# Films with (10-10) faces, with mean nearest-neighbour distance, density of states near the Fermi level and work function

Here are 12 films with (10-10) faces. The mean nearest-neighbour distance, density of states near the Fermi level and work function in each row come from PBEsol calculations run in Quantum ESPRESSO 7.5.

```json
[
  {"crystal": "La(10-10)", "crystal structure": "hcp", "film": "6.3 Å", "mean nearest-neighbour distance (Å)": 3.534, "DOS within 0.2 eV of the Fermi level (states/eV per atom)": 2.0, "work function (eV)": 3.074},
  {"crystal": "ZrTi(10-10)", "crystal structure": "P-3m1", "film": "5.3 Å", "mean nearest-neighbour distance (Å)": 2.713, "DOS within 0.2 eV of the Fermi level (states/eV per atom)": 1.6, "work function (eV)": 3.850},
  {"crystal": "NiPd(10-10)", "crystal structure": "R-3m", "film": "6.1 Å", "mean nearest-neighbour distance (Å)": 2.461, "DOS within 0.2 eV of the Fermi level (states/eV per atom)": 1.6, "work function (eV)": 5.041},
  {"crystal": "LiLa2(10-10)", "crystal structure": "–", "film": "10 Å, Li at the surface", "mean nearest-neighbour distance (Å)": 3.466, "DOS within 0.2 eV of the Fermi level (states/eV per atom)": 1.3, "work function (eV)": 3.228},
  {"crystal": "Ru(10-10)", "crystal structure": "hcp", "film": "11.7 Å", "mean nearest-neighbour distance (Å)": 2.608, "DOS within 0.2 eV of the Fermi level (states/eV per atom)": 1.1, "work function (eV)": 4.927},
  {"crystal": "VSe(10-10)", "crystal structure": "NiAs type", "film": "6.3 Å", "mean nearest-neighbour distance (Å)": 2.369, "DOS within 0.2 eV of the Fermi level (states/eV per atom)": 1.0, "work function (eV)": 4.551},
  {"crystal": "PdSe(10-10)", "crystal structure": "NiAs type", "film": "9.9 Å", "mean nearest-neighbour distance (Å)": 2.577, "DOS within 0.2 eV of the Fermi level (states/eV per atom)": 0.6, "work function (eV)": 5.226},
  {"crystal": "TaNb3N4(10-10)", "crystal structure": "–", "film": "10 Å, Ta at the surface", "mean nearest-neighbour distance (Å)": 2.144, "DOS within 0.2 eV of the Fermi level (states/eV per atom)": 0.5, "work function (eV)": 4.160},
  {"crystal": "CsC8(10-10)", "crystal structure": "P6/mmm", "film": "17.2 Å", "mean nearest-neighbour distance (Å)": 1.617, "DOS within 0.2 eV of the Fermi level (states/eV per atom)": 0.4, "work function (eV)": 2.862},
  {"crystal": "MoC(10-10)", "crystal structure": "NiAs type", "film": "10.0 Å", "mean nearest-neighbour distance (Å)": 2.133, "DOS within 0.2 eV of the Fermi level (states/eV per atom)": 0.4, "work function (eV)": 4.567},
  {"crystal": "Ta2Nb2CN3(10-10)", "crystal structure": "–", "film": "10 Å, C at the surface", "mean nearest-neighbour distance (Å)": 2.162, "DOS within 0.2 eV of the Fermi level (states/eV per atom)": 0.4, "work function (eV)": 4.625},
  {"crystal": "Nb3InN4(10-10)", "crystal structure": "–", "film": "10 Å, In at the surface", "mean nearest-neighbour distance (Å)": 2.170, "DOS within 0.2 eV of the Fermi level (states/eV per atom)": 0.3, "work function (eV)": 4.215}
]
```

The density of states near the Fermi level ranges from 0.3 states/eV per atom for Nb3InN4(10-10) up to 2.0 states/eV per atom for La(10-10). Crystals with a higher density of states near the Fermi level mostly have a larger mean nearest-neighbour distance too.

NiPd(10-10) and Ru(10-10) go against this. NiPd(10-10) has the higher density of states near the Fermi level, 1.6 states/eV per atom to 1.1 states/eV per atom, while its mean nearest-neighbour distance of 2.461 Å is smaller than the 2.608 Å of Ru(10-10). Of the crystals here, 3 contain niobium. The density of states near the Fermi level averages 0.4 states/eV per atom among them and 1.1 states/eV per atom among the rest.